Crystals of space group Immm: shear modulus and transverse speed of sound

We ran PET-MAD-S 1.6 calculations in UPET for 12 crystals of space group Immm. The table shows the resulting shear modulus and transverse speed of sound.

| crystal | shear modulus (GPa) | transverse speed of sound (km/s) |
|---|---|---|
| Sc3Al2N5 | 169.4 | 6.3 |
| Sc2AlN3 | 168.6 | 6.3 |
| Ti4VN5 | 146.4 | 5.1 |
| WMo3Si8 | 179.2 | 5.0 |
| MgHfB4 | 142.0 | 4.5 |
| HfTi4N5 | 147.3 | 4.5 |
| Ga2InN3 | 117.7 | 3.9 |
| TiRu3 | 98.0 | 3.1 |
| NbMo3 | 82.7 | 2.9 |
| Na9Sb2P | 15.3 | 2.4 |
| Pb3Se2S | 23.7 | 1.7 |
| Pb5Se4S | 22.9 | 1.7 |

WMo3Si8 has the highest shear modulus in the table, with 179.2 GPa. Na9Sb2P has the lowest shear modulus, with 15.3 GPa. Crystals with a higher shear modulus tend to have a higher transverse speed of sound as well.

The trend is not strict. For WMo3Si8 the shear modulus is 179.2 GPa, for Sc2AlN3 it is 168.6 GPa. So WMo3Si8 has the higher shear modulus. But the transverse speed of sound of WMo3Si8 (5.0 km/s) is lower than that of Sc2AlN3 (6.3 km/s). Group the crystals by whether they contain nitrogen. The 5 that do have a mean shear modulus of 149.9 GPa. Those that do not have a mean of 80.5 GPa.